The table lists maximum atomic spin moment, work function and density of states near the Fermi level for 11 films with (001) faces, all calculated with PBEsol in Quantum ESPRESSO 7.5.

```
crystal        crystal structure                     film  max. spin moment of an atom (μB)  work function (eV)  DOS within 0.2 eV of the Fermi level (states/eV per atom)
MnO(001)                       –  11 Å, Mn at the surface                              3.97                 3.1                                                       0.41
Mn3Co2O5(001)                  –  11 Å, Co at the surface                              3.50                 3.9                                                       0.64
Fe(001)                      bcc                   12.9 Å                              2.91                 4.1                                                       1.12
MnSi(001)                  P2_13                    6.7 Å                              2.57                 4.4                                                       0.60
MnAlGe(001)               P4/nmm                   17.5 Å                              2.05                 4.7                                                       0.53
CrO2(001)                      –    7 Å, O at the surface                              1.97                 5.9                                                       0.17
CoIr(001)                   C2/m                   12.9 Å                              1.70                 5.2                                                       1.44
CoCu2(001)                     –  11 Å, Cu at the surface                              1.67                 4.8                                                       0.90
Al2Fe5B3(001)                  –   7 Å, Al at the surface                              1.65                 4.0                                                       0.66
Fe5B3P2(001)                   –    7 Å, P at the surface                              1.44                 5.0                                                       0.63
CoCuRu(001)                    –  11 Å, Ru at the surface                              0.17                 5.3                                                       1.04
```

Crystals with a larger work function tend to have a smaller maximum atomic spin moment, though not in every case. An exception is MnAlGe(001) against Al2Fe5B3(001). Its work function is larger (4.7 eV against 4.0 eV), yet its maximum atomic spin moment is larger (2.05 μB against 1.65 μB). CrO2(001) has the largest work function of the set, 5.9 eV, while the smallest work function is that of MnO(001), 3.1 eV. Those that contain manganese, 4 in number, average a work function of 4.0 eV. For the other crystals the mean is 4.9 eV.